# Density, volume per atom, density of states near the Fermi level and formation energy across a set of crystals that contain tellurium

In the unnamed code, with r2SCAN+SOC, the density, volume per atom, density of states near the Fermi level and formation energy were calculated for 12 crystals that contain tellurium, and the table reports the results.

| crystal | structure | density (g/cm³) | volume per atom (Å³) | DOS within 0.2 eV of the Fermi level (states/eV per atom) | formation energy (eV/atom) |
|---|---|---|---|---|---|
| CdPtTeSe | P4/mmm | 9.58 | 22.272 | 0.3 | −0.2460 |
| HgGeTeS | P4/mmm | 7.37 | 24.397 | 0.2 | 0.0104 |
| PtPbTeSe | P4/mmm | 10.24 | 24.690 | 0.4 | −0.0775 |
| InCuTe2 | R-3m | 7.23 | 24.892 | 0.6 | −0.1706 |
| CuSbTe2 | R-3m | 7.12 | 25.668 | 0.3 | 0.0091 |
| InAuTe2 | R-3m | 8.84 | 26.613 | 0.5 | −0.1824 |
| AgInTe2 | R-3m | 7.28 | 27.259 | 0.5 | −0.2571 |
| HgPbTeS | P4/mmm | 8.47 | 27.812 | 0.4 | −0.2554 |
| Cu2SnTe3 | Imm2 | 6.05 | 28.753 | 0.1 | −0.1676 |
| InTe | rock salt | 6.65 | 30.269 | 0.5 | −0.3878 |
| ThSbTe | P4/nmm | 8.80 | 30.276 | 0.4 | −1.2135 |
| La2BiTe | I4_1/amd | 7.18 | 35.523 | 0.5 | −1.5848 |

Of all entries, La2BiTe shows the largest volume per atom and CdPtTeSe the smallest, with 35.523 Å³ and 22.272 Å³ respectively. Crystals with a larger volume per atom mostly have a lower formation energy. The tendency does not hold for CuSbTe2 and CdPtTeSe. Of the two, CuSbTe2 has the larger volume per atom (25.668 Å³ against 22.272 Å³), while its formation energy is higher: 0.0091 eV/atom against −0.2460 eV/atom. Although the volume per atom of InTe (30.269 Å³) is close to that of ThSbTe (30.276 Å³), the formation energies are clearly apart, −0.3878 eV/atom and −1.2135 eV/atom.